Here you find 6 crystals of space group P2/c that contain oxygen with their lattice parameter b, lattice parameter a and band gap, each calculated with LDA in GPAW.

```
crystal  b (Å)  a (Å)  band gap (eV)
YTaO4     5.33  5.047          4.008
ScNbO4    5.58  4.762          3.654
NbAlO4    5.39  4.501          3.393
NbInO4    5.72  4.797          3.384
NbGaO4    5.53  4.579          3.196
NiWO4     5.55  4.454          0.000
```

YTaO4 has the largest band gap in the table, 4.008 eV, and NiWO4 has the smallest, 0.000 eV. In general, a larger band gap goes with a larger lattice parameter a in this table. ScNbO4 and NbInO4 go against the tendency. The band gap of ScNbO4 is larger (3.654 eV, compared with 3.384 eV), and still its lattice parameter a is smaller: 4.762 Å compared with 4.797 Å.